## Table of mean nearest-neighbour distance and electron affinity for single layers

Listed here are 9 single layers together with their mean nearest-neighbour distance and electron affinity, as calculated in VASP at the PBE level.

```
crystal      mean nearest-neighbour distance (Å)  electron affinity (eV)
GaInTe2                                     2.72                     4.0
VReMo2S8                                    2.37                     4.4
WMoTe2Se2                                   2.61                     3.7
CdHgCl4                                     2.69                     5.1
Hf2TiSe3S3                                  2.52                     5.3
ScSbTe3                                     2.94                     4.8
Ga2TeSe                                     2.54                     3.9
PtTe2                                       2.71                     4.0
Al4Ga2Se3S3                                 2.37                     3.9
```

No clear trend links the electron affinity to the mean nearest-neighbour distance among these crystals. Hf2TiSe3S3 and Ga2TeSe are well matched in mean nearest-neighbour distance (2.52 Å, 2.54 Å) yet far apart in electron affinity (5.3 eV, 3.9 eV).